### Mean nearest-neighbour distances for a set of crystals of space group P3m1

For 10 crystals of space group P3m1, the table gives mean nearest-neighbour distances. The values come from PBE calculations that I run in VASP. Unlike the other columns, the mean atomic mass follows directly from the formula.

```
crystal     mean nearest-neighbour distance (Å)  mean atomic mass (u)
ZrSiC2                                    2.005                    36
MoSiC2                                    1.940                    37
CaZn2Cd3O6                                2.116                    50
CdGePN                                    2.075                    58
Cr2W2P3N                                  2.306                    72
AlIn2Sb3                                  2.781                   104
ZnHgAsBr                                  2.590                   105
SiGe4Pb3                                  2.638                   118
Cs5Ag3                                    3.660                   124
GePbBi2                                   3.069                   174
```

The mean nearest-neighbour distance and the mean atomic mass mostly go together. A larger mean nearest-neighbour distance usually comes with a higher mean atomic mass. ZrSiC2 and MoSiC2 go against this: ZrSiC2 has the larger mean nearest-neighbour distance (2.005 Å against 1.940 Å), yet its mean atomic mass is lower, 36 u against 37 u. The mean nearest-neighbour distance ranges from 1.940 Å for MoSiC2 up to 3.660 Å for Cs5Ag3.